**Densities of states near the Fermi level of crystals that contain nitrogen**

Calculations with LAK in VASP give the densities of states near the Fermi level shown here. The set holds 10 crystals that contain nitrogen. Each crystal structure was first relaxed with PBEsol, then used in these calculations. The formula fixes the mean atomic mass. It is not an output of the calculations.

```json
[
  {"crystal": "Zr4C3N (Pm-3m)", "mean atomic mass (u)": 52, "DOS within 0.2 eV of the Fermi level (states/eV per atom)": 0.167},
  {"crystal": "Hf5C2N3 (I4/mmm)", "mean atomic mass (u)": 96, "DOS within 0.2 eV of the Fermi level (states/eV per atom)": 0.212},
  {"crystal": "Zr2CN (R-3m)", "mean atomic mass (u)": 52, "DOS within 0.2 eV of the Fermi level (states/eV per atom)": 0.232},
  {"crystal": "AlGa3Sb2N2 (Cmm2)", "mean atomic mass (u)": 63, "DOS within 0.2 eV of the Fermi level (states/eV per atom)": 0.250},
  {"crystal": "Ti4CN3 (C2/m)", "mean atomic mass (u)": 31, "DOS within 0.2 eV of the Fermi level (states/eV per atom)": 0.350},
  {"crystal": "Hf2Ta3N5 (R-3m)", "mean atomic mass (u)": 97, "DOS within 0.2 eV of the Fermi level (states/eV per atom)": 0.380},
  {"crystal": "ZrTi2N3 (Immm)", "mean atomic mass (u)": 38, "DOS within 0.2 eV of the Fermi level (states/eV per atom)": 0.394},
  {"crystal": "HfTi2N2O (I4mm)", "mean atomic mass (u)": 53, "DOS within 0.2 eV of the Fermi level (states/eV per atom)": 0.449},
  {"crystal": "Nb3V2CN4 (Immm)", "mean atomic mass (u)": 45, "DOS within 0.2 eV of the Fermi level (states/eV per atom)": 0.467},
  {"crystal": "WMoN2 (Pmm2)", "mean atomic mass (u)": 77, "DOS within 0.2 eV of the Fermi level (states/eV per atom)": 0.502}
]
```

Density of states near the Fermi level spans from 0.167 states/eV per atom for Zr4C3N to 0.502 states/eV per atom for WMoN2. So WMoN2 has the highest density of states near the Fermi level and Zr4C3N the lowest density of states near the Fermi level. Knowing the mean atomic mass of a crystal here does not help predict its density of states near the Fermi level. A similar mean atomic mass does not mean a similar density of states near the Fermi level. Zr2CN and HfTi2N2O show this: 52 u and 53 u, but 0.232 states/eV per atom and 0.449 states/eV per atom. Of the crystals listed, 5 contain carbon. On average their density of states near the Fermi level is 0.286 states/eV per atom, against 0.395 states/eV per atom for the rest.